# Crystals of space group P4/mmm compared by mean nearest-neighbour distance, shear modulus, bulk modulus and transverse speed of sound

For 8 crystals of space group P4/mmm, the mean nearest-neighbour distance, shear modulus, bulk modulus and transverse speed of sound below were calculated with PBEsol in VASP.

```
crystal    mean nearest-neighbour distance (Å)  shear modulus (GPa)  bulk modulus (GPa)  transverse speed of sound (km/s)
Al3Ni2Ru                                 2.509                100.3              184.54                               3.9
Mn2CoAu                                  2.550                 61.8              164.99                               2.3
Ga2CoIr                                  2.553                 61.7              216.55                               2.2
AlRu2Mo3                                 2.695                117.6              245.55                               3.5
CsPbBr2Cl                                3.108                  9.1               22.65                               1.4
Pb4Te3Se                                 3.141                 27.4               46.55                               1.8
CdPb                                     3.292                  9.3               51.10                               1.0
CaPbBi2                                  3.431                 11.0               47.46                               1.1
```

- Of these, AlRu2Mo3 has the highest bulk modulus (245.55 GPa) and CsPbBr2Cl the lowest bulk modulus (22.65 GPa).
- Crystals with a higher bulk modulus mostly have a higher shear modulus.
- An exception: CdPb has a higher bulk modulus than Pb4Te3Se (51.10 GPa against 46.55 GPa), and still its shear modulus of 9.3 GPa is lower than that of Pb4Te3Se, 27.4 GPa.
- Those that contain lead, 4 in all, average 41.94 GPa in bulk modulus. The remaining crystals average 202.91 GPa.